# Calculated mean nearest-neighbour distance, minimum optical phonon frequency, shear modulus and elastic constant C44 for crystals of space group P-6m2

The table below lists mean nearest-neighbour distance, minimum optical phonon frequency, shear modulus and elastic constant C44 for 13 crystals of space group P-6m2, all calculated with SevenNet-0 in SevenNet.

```
crystal,mean nearest-neighbour distance (Å),min. optical phonon at Γ (cm⁻¹),shear modulus (GPa),C44 (GPa)
Mg5HgO6,2.084,-136.7,35.4,58.32
Sc2GaInO6,2.055,-115.0,60.9,72.26
AlCu4Si,2.428,-41.3,11.2,1.02
Cs2TiPCl,3.044,32.8,6.8,6.05
Na3BrCl2,2.888,52.5,9.5,5.97
Hf3MoN4,2.229,60.8,83.2,83.93
MgZnNF,2.034,64.5,39.8,47.48
Y2GaInO6,2.086,65.8,56.2,72.89
W2MoC3,2.197,83.0,137.5,139.84
NbCo6Mo,2.488,84.3,52.2,54.10
Co6WMo,2.495,87.4,73.4,65.67
TiNb3N4,2.217,99.4,139.8,116.26
TiNbN2,2.182,164.9,141.7,111.99
```

The highest minimum optical phonon frequency in the table belongs to TiNbN2, at 164.9 cm⁻¹, and the lowest to Mg5HgO6, at -136.7 cm⁻¹. Sorting by minimum optical phonon frequency mostly sorts by shear modulus as well: crystals with a higher minimum optical phonon frequency generally show a higher shear modulus. The trend breaks for NbCo6Mo and Hf3MoN4. With 84.3 cm⁻¹ against 60.8 cm⁻¹, the minimum optical phonon frequency of NbCo6Mo is higher, while its shear modulus of 52.2 GPa is lower than the 83.2 GPa of Hf3MoN4.

Please keep in mind that the phonon frequencies below use a minus sign for imaginary values. Even one imaginary frequency shows that the structure is unstable in this form.